# The distance to the site's neighbours, density of states near the Fermi level and substitution energy of gold-doped crystals

Here we turn to 16 gold-doped crystals. Their distance to the site's neighbours, density of states near the Fermi level and substitution energy, as calculated with PBEsol in VASP, are listed in the table that follows.

<table>
<tr><th>crystal</th><th>crystal structure</th><th>defect</th><th>mean distance to neighbours (Å)</th><th>DOS within 0.4 eV of the Fermi level (states/eV per atom)</th><th>substitution energy (eV)</th></tr>
<tr><td>CoSi2</td><td>R-3m</td><td>Au-doped, −1% biaxial strain in the (111) plane, cell of 24 atoms</td><td>2.478</td><td>0.281</td><td>2.26</td></tr>
<tr><td>HfNi2Si2</td><td>I4/mmm</td><td>Au-doped, cell of 25 atoms</td><td>2.400</td><td>0.485</td><td>1.56</td></tr>
<tr><td>PdSi</td><td>Pnma</td><td>Au-doped, cell of 32 atoms</td><td>2.698</td><td>0.286</td><td>1.45</td></tr>
<tr><td>CoPdSi4</td><td>P4/mmm</td><td>Au-doped, cell of 24 atoms</td><td>2.542</td><td>0.236</td><td>1.40</td></tr>
<tr><td>Co5NiS8</td><td>F-43m</td><td>Au-doped, cell of 56 atoms</td><td>2.327</td><td>0.586</td><td>1.33</td></tr>
<tr><td>Pt2Si</td><td>I4/mmm</td><td>Au-doped, cell of 24 atoms</td><td>2.723</td><td>0.256</td><td>1.32</td></tr>
<tr><td>IrMo3</td><td>Pm-3n</td><td>Au-doped, cell of 32 atoms</td><td>2.791</td><td>1.051</td><td>1.04</td></tr>
<tr><td>Al3Pd2</td><td>C2/m</td><td>Au-doped, −1.5% biaxial strain in the (11-20) plane, cell of 30 atoms</td><td>2.710</td><td>0.238</td><td>0.83</td></tr>
<tr><td>Ni</td><td>fcc</td><td>Au-doped, cell of 27 atoms</td><td>2.523</td><td>1.506</td><td>0.62</td></tr>
<tr><td>Ru</td><td>fcc</td><td>Au-doped, cell of 27 atoms</td><td>2.726</td><td>0.989</td><td>0.54</td></tr>
<tr><td>Cu</td><td>hcp</td><td>Au-doped, cell of 36 atoms</td><td>2.588</td><td>0.303</td><td>-0.02</td></tr>
<tr><td>NiPd</td><td>WC type</td><td>Au-doped, cell of 36 atoms</td><td>2.704</td><td>1.623</td><td>-0.08</td></tr>
<tr><td>NaZnSb</td><td>P4/nmm</td><td>Au-doped, cell of 24 atoms</td><td>2.822</td><td>0.163</td><td>-0.09</td></tr>
<tr><td>AlRu</td><td>P4/mmm</td><td>Au-doped, +3% biaxial strain in the (001) plane, cell of 32 atoms</td><td>2.823</td><td>0.667</td><td>-0.40</td></tr>
<tr><td>LiAl</td><td>I4_1/amd</td><td>Au-doped, −0.75% biaxial strain in the (001) plane, cell of 32 atoms</td><td>2.712</td><td>0.185</td><td>-0.43</td></tr>
<tr><td>Li6ZnCd</td><td>R-3m</td><td>Au-doped, cell of 32 atoms</td><td>2.891</td><td>0.405</td><td>-1.28</td></tr>
</table>

In most cases, a crystal with a larger distance to the site's neighbours has a lower substitution energy, though this should be read as a tendency rather than a strict rule. Looking closely, Au-doped Pt2Si and Au-doped Cu do not fit the pattern. The distance to the site's neighbours is 2.723 Å for Au-doped Pt2Si and 2.588 Å for Au-doped Cu, while the substitution energy is 1.32 eV for Au-doped Pt2Si and -0.02 eV for Au-doped Cu, so the substitution energy of Au-doped Pt2Si is higher. The 3 crystals that contain cobalt have a mean distance to the site's neighbours of 2.449 Å, while the remaining ones average 2.701 Å. With 2.723 Å and 2.712 Å, Au-doped Pt2Si and Au-doped LiAl hardly differ in distance to the site's neighbours, and yet the substitution energy of Au-doped Pt2Si, 1.32 eV, is clearly distinct from that of Au-doped LiAl, -0.43 eV. Of the crystals in the table, Au-doped Li6ZnCd has the largest distance to the site's neighbours, 2.891 Å, and Au-doped Co5NiS8 the smallest, 2.327 Å. All defects are taken to be neutral, and their energies are given for atoms exchanged with the pure elements.